### Density, effective hole mass and effective electron mass of crystals that contain antimony

Below are density, effective hole mass and effective electron mass of 15 crystals that contain antimony. All values were calculated with r2SCAN in GPAW 26.7.0.

```
crystal                density (g/cm³)  hole mass (mₑ)  electron mass (mₑ)
Li3SbS4 (I-43m)                   2.79            0.76               1.187
Na3SbS4 (I-43m)                   2.87            1.00               0.863
K3SbS4 (I-43m)                    2.64            1.57               0.610
Rb2AgSbCl6 (Fm-3m)                3.40            0.38               0.364
Li3Sb (Fm-3m)                     3.35            0.31               0.352
Li6BiSb (R-3m)                    4.22            0.25               0.334
Li12Bi3Sb (Pm-3m)                 4.63            0.25               0.329
BSb (zinc blende)                 6.14            0.20               0.326
NaCdSb (P4/nmm)                   5.19            0.17               0.207
MgSiSbAs (I2_12_12_1)             3.89            0.22               0.195
AlGa2SbP2 (I-4m2)                 4.20            0.20               0.142
Al3GaSbAs3 (Amm2)                 4.21            0.22               0.091
Al2GaIn2SbAs4 (Cm)                4.91            0.15               0.066
AlGa3Sb4 (P3m1)                   5.20            0.11               0.062
AlIn3Sb2As2 (C2)                  5.29            0.09               0.038
```

The effective hole mass and the density tend to move in opposite directions: a larger effective hole mass mostly comes with a lower density. The trend fails for Li12Bi3Sb against AlGa2SbP2. Effective hole mass: 0.25 mₑ and 0.20 mₑ. Density: 4.63 g/cm³ and 4.20 g/cm³. So Li12Bi3Sb has the larger effective hole mass, yet its density is higher.

A further exception: BSb has a larger effective hole mass than Al2GaIn2SbAs4, 0.20 mₑ against 0.15 mₑ, but its density is higher, 6.14 g/cm³ against 4.91 g/cm³. Down one group the density changes direction along the way, as the series Li3SbS4 2.79 g/cm³, Na3SbS4 2.87 g/cm³, K3SbS4 2.64 g/cm³ shows.